**Mean nearest-neighbour distance and bulk modulus across crystals of space group P4/mmm that contain oxygen**

Here are 7 crystals of space group P4/mmm that contain oxygen with their mean nearest-neighbour distance and bulk modulus. These values come from SevenNet-l3i5 calculations run in SevenNet 0.13.0.

\begin{tabular}{lrr}
\hline
crystal & mean nearest-neighbour distance (Å) & bulk modulus (GPa) \\
\hline
La2AlGaO6 & 2.070 & 185.8 \\
ZrTiSn2O6 & 2.169 & 162.2 \\
NbSnPb2O6 & 2.224 & 135.6 \\
BaTaNO2 & 2.241 & 177.8 \\
Ba2ZrNbO6 & 2.256 & 153.1 \\
BaTaPO2 & 2.345 & 143.0 \\
BaTaAsO2 & 2.373 & 132.6 \\
\hline
\end{tabular}

If you sort by bulk modulus, La2AlGaO6 comes out on top with 185.8 GPa and BaTaAsO2 at the bottom with 132.6 GPa. As a rough rule, crystals with a higher bulk modulus here tend to have a smaller mean nearest-neighbour distance, though not in every case. Compare Ba2ZrNbO6 with NbSnPb2O6. Although Ba2ZrNbO6 has the higher bulk modulus, 153.1 GPa against 135.6 GPa, its mean nearest-neighbour distance of 2.256 Å is larger than that of NbSnPb2O6, 2.224 Å.